## Density and mean nearest-neighbour distance across crystals that contain zirconium

r2SCAN calculations in VASP 6.6.1 gave the density and mean nearest-neighbour distance listed here for 12 crystals that contain zirconium.

```
crystal             density (g/cm³)  mean nearest-neighbour distance (Å)
ZrTiO4 (P4/nbm)                5.32                                1.923
ZrAl2PbO6 (I-42m)              7.20                                1.995
ZrTaNb2N4 (Pmm2)               9.73                                2.209
ZrNb3C2N2 (P-3m1)              7.77                                2.226
ZrNb2N3 (P-62m)                7.85                                2.231
Ba2ZrHfO6 (R-3m)               7.26                                2.261
Zr4CN2 (I-4m2)                 6.75                                2.266
ZrHf2C3 (P-3m1)               10.59                                2.325
Zr2TeN2 (P6_3/mmc)             6.70                                2.348
ZrPd12Si3Ge2 (P-6)             9.85                                2.497
ZrGa5Co (P4/mmm)               7.46                                2.549
Zr6GaTe2 (P-62m)               7.35                                2.866
```

Of all entries, Zr6GaTe2 has the largest mean nearest-neighbour distance (2.866 Å) and ZrTiO4 the smallest mean nearest-neighbour distance (1.923 Å). No clear trend connects mean nearest-neighbour distance with density in this table. Compare ZrHf2C3 and Zr2TeN2: nearly equal mean nearest-neighbour distance (2.325 Å, 2.348 Å), clearly different density (10.59 g/cm³, 6.70 g/cm³).